## Point defects in crystals that contain lanthanum: distance to the site's neighbours and change in volume per atom

For a first look at point defects in crystals that contain lanthanum, the table shows the distance to the site's neighbours and change in volume per atom of 18 of them, as calculated with PBEsol in VASP.

\begin{tabular}{lrrrr}
\hline
crystal & crystal structure & defect & mean distance to neighbours (Å) & change in volume (\%) \\
\hline
LaBN2 & P-1 & S-doped, cell of 24 atoms & 1.82 & 3.667 \\
LaNbSi2O8 & I-4m2 & Ga-doped, cell of 48 atoms & 1.86 & 0.881 \\
KLaTi2O6 & Amm2 & 8.33\% F & 2.14 & 1.215 \\
LaRh3B & Pm-3m & 12.5\% Al & 2.29 & 2.746 \\
La2BiO2 & I4/mmm & 10\% C & 2.34 & 2.278 \\
La5LuO9 & Cm & 5.56\% N & 2.45 & 0.302 \\
LaCeH4 & R-3m & 25\% Sr & 2.48 & 2.473 \\
LaOs4P12 & Im-3 & Sb-doped, cell of 34 atoms & 2.52 & 2.081 \\
La2MgNi2 & P4/mbm & 12.5\% Zn & 2.56 & 2.193 \\
LaIrGe3 & I4mm & 16.7\% Ga & 2.58 & -0.214 \\
LaAl3Au & I4mm & In-doped, cell of 25 atoms & 2.72 & 1.317 \\
LaB6 & Pm-3m & Zr-doped, cell of 28 atoms & 3.08 & -0.802 \\
LaTe & rock salt & Br-doped, cell of 32 atoms & 3.15 & -0.936 \\
LaCeFe2Si2 & P4mm & Sr-doped, cell of 24 atoms & 3.18 & 0.826 \\
LaZnHg2 & Heusler & Sn-doped, cell of 32 atoms & 3.20 & 1.159 \\
LaAu & Cmcm & K-doped, cell of 24 atoms & 3.29 & 0.731 \\
LaSn3 & Cu3Au type & Ce-doped, cell of 32 atoms & 3.31 & -0.784 \\
La3In8Pb & Pmmm & 12.5\% Cd & 3.32 & -0.303 \\
\hline
\end{tabular}

Of all the crystals in the table, La3In8Pb with 12.5% Cd has the largest distance to the site's neighbours, 3.32 Å, and S-doped LaBN2 has the smallest, 1.82 Å. The distance to the site's neighbours and the change in volume per atom tend to move in opposite directions: where the distance to the site's neighbours is larger, the change in volume per atom is mostly smaller. Here is one case that does not fit: the distance to the site's neighbours is 2.48 Å for LaCeH4 with 25% Sr and 1.86 Å for Ga-doped LaNbSi2O8, while the change in volume per atom is 2.473 % for LaCeH4 with 25% Sr and 0.881 % for Ga-doped LaNbSi2O8, so LaCeH4 with 25% Sr has the larger change in volume per atom of the two. For La2MgNi2 with 12.5% Zn, the distance to the site's neighbours is 2.56 Å and the change in volume per atom is 2.193 %. For LaIrGe3 with 16.7% Ga, the distance to the site's neighbours is close at 2.58 Å, but the change in volume per atom is clearly different at -0.214 %. We can split the table into two groups: 4 crystals that contain oxygen, with a mean distance to the site's neighbours of 2.20 Å, and the rest, with a mean of 2.82 Å.